The table below collects the change in volume per atom and distance to the site's neighbours of 9 point defects in crystals that contain germanium, all of them calculated with MACE-MPA-0 in MACE.

```
crystal     crystal structure                                                              defect  change in volume (%)  mean distance to neighbours (Å)
SiGeO4                 Pmn2_1                                                             6.25% N                   0.6                             1.82
Si2GeSn3N8                 Pm                                          Nb-doped, cell of 28 atoms                  −0.6                             1.99
Si2GeN4                  Imma                                          Se-doped, cell of 28 atoms                   7.2                             2.28
Ge                    diamond                                                            3.12% As                   0.1                             2.52
SiGe2Sn                  P3m1  Sb-doped, +2% biaxial strain in the (0001) plane, cell of 36 atoms                  −0.1                             2.64
Si5GeSn2                  R3m                                                              20% Ga                   1.1                             2.67
Pt2Ge                   P-62m                                                            5.56% Pd                  −0.2                             2.76
Ti2Zn3Ge3                C2/m                                          Ga-doped, cell of 24 atoms                   0.3                             2.83
Zr5Ge3               P6_3/mcm                                                            16.7% Ga                   0.3                             2.97
```

In this table the distance to the site's neighbours does not follow the change in volume per atom in any evident manner.